Each row gives the density of states near the Fermi level and substitution energy of one of 8 silicon-doped crystals, as calculated with HSE06 in the unnamed code.

| crystal | crystal structure | defect | DOS within 0.4 eV of the Fermi level (states/eV per atom) | substitution energy (eV) |
|---|---|---|---|---|
| RuO2 | P4_2/mnm | Si-doped, cell of 24 atoms | 0.365 | 5.7 |
| TaC | rock salt | Si-doped, cell of 54 atoms | 0.249 | 4.0 |
| TiN | rock salt | Si-doped, cell of 54 atoms | 0.306 | 3.7 |
| In8As5N3 | I-4m2 | Si-doped, cell of 32 atoms | 0.134 | 1.7 |
| AlPt | P2_13 | Si-doped, cell of 32 atoms | 0.080 | 0.9 |
| AlCo | CsCl type | Si-doped, cell of 32 atoms | 0.336 | 0.5 |
| Cu2GeS3 | Imm2 | Si-doped, cell of 30 atoms | 0.010 | -0.8 |
| Pd | fcc | Si-doped, cell of 27 atoms | 1.149 | -2.7 |

Of all entries, Si-doped Pd has the highest density of states near the Fermi level, at 1.149 states/eV per atom, and Si-doped Cu2GeS3 the lowest, at 0.010 states/eV per atom. Density of states near the Fermi level does not follow substitution energy in any clear way across these crystals.